# Crystals that contain zirconium: band gaps

Here we collect the band gaps of 8 crystals that contain zirconium. The values come from calculations with HSEsol, run in VASP 6.6.1. The geometries come from an earlier relaxation with PBEsol. The mean atomic mass is set by the formula of each crystal. The calculations do not affect it.

<table>
<tr><th>crystal</th><th>structure</th><th>mean atomic mass (u)</th><th>band gap (eV)</th></tr>
<tr><td>Mg2ZrSiO6</td><td>Pmm2</td><td>26.4</td><td>3.898</td></tr>
<tr><td>ZrWMoO8</td><td>Cm</td><td>45.4</td><td>4.127</td></tr>
<tr><td>Zr2TiSnS8</td><td>C2/m</td><td>50.5</td><td>0.171</td></tr>
<tr><td>Zr3Si3N8</td><td>P-6</td><td>33.6</td><td>3.222</td></tr>
<tr><td>Ca2ZrTiO6</td><td>P4/mmm</td><td>31.5</td><td>3.041</td></tr>
<tr><td>Zr3TiO8</td><td>P-43m</td><td>37.5</td><td>5.124</td></tr>
<tr><td>ZrO2</td><td>I4_1/amd</td><td>41.1</td><td>5.538</td></tr>
<tr><td>Mg2ZrTiO6</td><td>Pmm2</td><td>28.4</td><td>3.979</td></tr>
</table>

In this table, the band gap of ZrO2 is the largest, at 5.538 eV. That of Zr2TiSnS8 is the smallest, at 0.171 eV. The mean atomic mass and the band gap appear unrelated in this table.